Crystals of two elements and their calculated elastic constant C11, shear modulus, elastic constant C44 and bulk modulus

This table reports calculated elastic constant C11, shear modulus, elastic constant C44 and bulk modulus for 13 crystals of two elements. The calculations used SCAN in GPAW.

\begin{tabular}{lrrrrr}
\hline
crystal & structure & C11 (GPa) & shear modulus (GPa) & C44 (GPa) & bulk modulus (GPa) \\
\hline
LiI & rock salt & 38.8 & 14.34 & 16 & 22 \\
LiBr & rock salt & 51.1 & 19.17 & 21 & 29 \\
LiCl & rock salt & 66.7 & 25.14 & 27 & 37 \\
ZnSe & zinc blende & 93.0 & 31.12 & 43 & 67 \\
SnS & rock salt & 144.5 & 33.88 & 21 & 59 \\
InP & wurtzite & 119.7 & 35.08 & 29 & 69 \\
LiH & rock salt & 82.5 & 43.32 & 50 & 36 \\
GaAs & wurtzite & 143.3 & 46.61 & 38 & 75 \\
GeSe & rock salt & 179.1 & 47.12 & 31 & 65 \\
AlP & wurtzite & 166.4 & 50.63 & 41 & 91 \\
LiF & rock salt & 147.4 & 58.61 & 65 & 80 \\
SnC & zinc blende & 217.9 & 93.42 & 125 & 137 \\
SiC & zinc blende & 410.7 & 200.61 & 257 & 226 \\
\hline
\end{tabular}

The elastic constant C44 ranges from 16 GPa for LiI to 257 GPa for SiC. For the majority of entries, a higher elastic constant C44 is accompanied by a higher shear modulus. ZnSe and GeSe run counter to this trend. The elastic constant C44 is 43 GPa for ZnSe and 31 GPa for GeSe, whereas the shear modulus is 31.12 GPa and 47.12 GPa, so that the shear modulus of ZnSe is lower despite its higher elastic constant C44. Along LiF 65 GPa, LiCl 27 GPa, LiBr 21 GPa, LiI 16 GPa, where one element descends its group in the periodic table, every step lowers the elastic constant C44.